Computed Poisson's ratio and maximum zone-centre phonon frequency without LO shift across crystals of space group R3

This section collects Poisson's ratio and maximum zone-centre phonon frequency without LO shift for 8 crystals of space group R3. The values are results of MACE-MPA-0+D3(BJ) calculations carried out with MACE 0.3.16.

| crystal | Poisson's ratio | max. phonon at Γ, no LO shift (cm⁻¹) |
|---|---|---|
| Al2GaInSe6 | 0.35 | 275 |
| LaGaBi2O6 | 0.36 | 573 |
| MgZnSn2O6 | 0.32 | 613 |
| MgZnGe2O6 | 0.30 | 669 |
| GdAl2GaO6 | 0.30 | 728 |
| Mg2SiGeO6 | 0.25 | 731 |
| MgZnSi2O6 | 0.28 | 771 |
| Na2TaNbO6 | 0.28 | 783 |

When the crystals are compared pairwise, the one with the higher Poisson's ratio mostly has the lower maximum zone-centre phonon frequency without LO shift. Not every pair follows the rule. For Na2TaNbO6 the Poisson's ratio is 0.28 and for Mg2SiGeO6 it is 0.25, yet the maximum zone-centre phonon frequency without LO shift of Na2TaNbO6 (783 cm⁻¹) is higher than that of Mg2SiGeO6 (731 cm⁻¹). If the table is split into the 3 crystals that contain gallium and the remainder, the mean maximum zone-centre phonon frequency without LO shift is 525 cm⁻¹ in the first group and 713 cm⁻¹ in the second. The series MgZnSi2O6 771 cm⁻¹, MgZnGe2O6 669 cm⁻¹, MgZnSn2O6 613 cm⁻¹ replaces one element by the next one down the same group, and the maximum zone-centre phonon frequency without LO shift decreases with every step.